### Crystals of space group P3m1 that contain oxygen: maximum zone-centre phonon frequency without LO shift and lattice parameter a

Below are maximum zone-centre phonon frequency without LO shift and lattice parameter a of 12 crystals of space group P3m1 that contain oxygen. All values were calculated with SevenNet-0+D3(BJ) using SevenNet.

| crystal | max. phonon at Γ, no LO shift (cm⁻¹) | a (Å) |
|---|---|---|
| LaNdO3 | 427.15 | 3.883 |
| MgZn2CdO4 | 588.62 | 3.338 |
| MgZnCd2O4 | 565.65 | 3.416 |
| LiAsO2 | 687.70 | 3.636 |
| LaAlO3 | 724.71 | 3.521 |
| LiPO2 | 1020.55 | 3.444 |
| LaScO3 | 588.21 | 3.683 |
| AlBiO3 | 729.90 | 3.297 |
| YAlO3 | 725.39 | 3.339 |
| GdAlO3 | 725.18 | 3.365 |
| LaLuY2O6 | 542.25 | 3.707 |
| LaLuO3 | 521.49 | 3.739 |

Of all entries, LiPO2 reaches the highest maximum zone-centre phonon frequency without LO shift (1020.55 cm⁻¹), while LaNdO3 has the lowest (427.15 cm⁻¹). As a rule, the entries with higher maximum zone-centre phonon frequencies without LO shift show smaller lattice parameters a. LiPO2 and MgZn2CdO4 go against this: LiPO2 has the higher maximum zone-centre phonon frequency without LO shift (1020.55 cm⁻¹ against 588.62 cm⁻¹), yet its lattice parameter a is larger, 3.444 Å against 3.338 Å. Averaged over the 5 crystals that contain lanthanum, the maximum zone-centre phonon frequency without LO shift is 560.76 cm⁻¹. The remaining entries average 720.43 cm⁻¹. These results say nothing about whether each crystal can be made. Some exist only on paper so far.